**Maximum atomic spin moment and band gap in crystals of space group Pnma that contain oxygen**

The maximum atomic spin moment and band gap of 10 crystals of space group Pnma that contain oxygen were calculated with PBE, using Quantum ESPRESSO, and are collected in the table.

```
crystal	max. spin moment of an atom (μB)	band gap (eV)
LiMnPO4	4.169	2.208
LiMnAsO4	4.144	0.769
FeHO2	3.527	0.000
BiFeO3	3.142	0.000
LaFeO3	2.860	0.000
CaMnO3	2.441	0.541
YCrO3	2.370	1.098
MnO2	2.321	0.805
CdCoO3	1.013	0.000
LiVAsO5	0.677	0.354
```

With 4.169 μB, LiMnPO4 shows the largest maximum atomic spin moment of the crystals listed, whereas LiVAsO5 shows the smallest maximum atomic spin moment, 0.677 μB. The table reveals no consistent connection between band gap and maximum atomic spin moment.